The table below gives the density of states near the Fermi level and maximum shift of a host atom of 13 boron interstitials, which I calculated with PBEsol in VASP.

```
crystal   crystal structure                                                                   defect  DOS within 0.4 eV of the Fermi level (states/eV per atom)  max. shift of a host atom (Å)
Fe3Ni            Cu3Au type                                         B interstitial, cell of 33 atoms                                                      1.363                            0.2
TaAs                WC type                                         B interstitial, cell of 37 atoms                                                      0.242                            0.2
HfB2                 P6/mmm                                         B interstitial, cell of 25 atoms                                                      0.142                            0.7
W2MoN3                  R32                                         B interstitial, cell of 25 atoms                                                      0.431                            0.7
YRh2            cubic Laves                                         B interstitial, cell of 25 atoms                                                      0.711                            0.6
TaB2                 P6/mmm                                         B interstitial, cell of 25 atoms                                                      0.263                            0.7
BaAl9Fe2             P6/mmm                                         B interstitial, cell of 25 atoms                                                      0.353                            0.4
Ta2C              CdI2 type                                         B interstitial, cell of 28 atoms                                                      0.290                            0.1
WMo3N4                P-6m2                                         B interstitial, cell of 33 atoms                                                      0.437                            0.2
Cu                 P6_3/mmc                                         B interstitial, cell of 37 atoms                                                      0.311                            0.1
TaSiAs               P4/nmm  B interstitial, +1% biaxial strain in the (001) plane, cell of 25 atoms                                                      0.247                            0.3
NbB2                 P6/mmm                                         B interstitial, cell of 25 atoms                                                      0.293                            0.7
Ti2ReB2              P4/mbm                                         B interstitial, cell of 31 atoms                                                      0.296                            0.3
```

The density of states near the Fermi level ranges from 0.142 states/eV per atom for the B interstitial in HfB2 to 1.363 states/eV per atom for the B interstitial in Fe3Ni. The maximum shift of a host atom and the density of states near the Fermi level do not follow each other in any clear way here.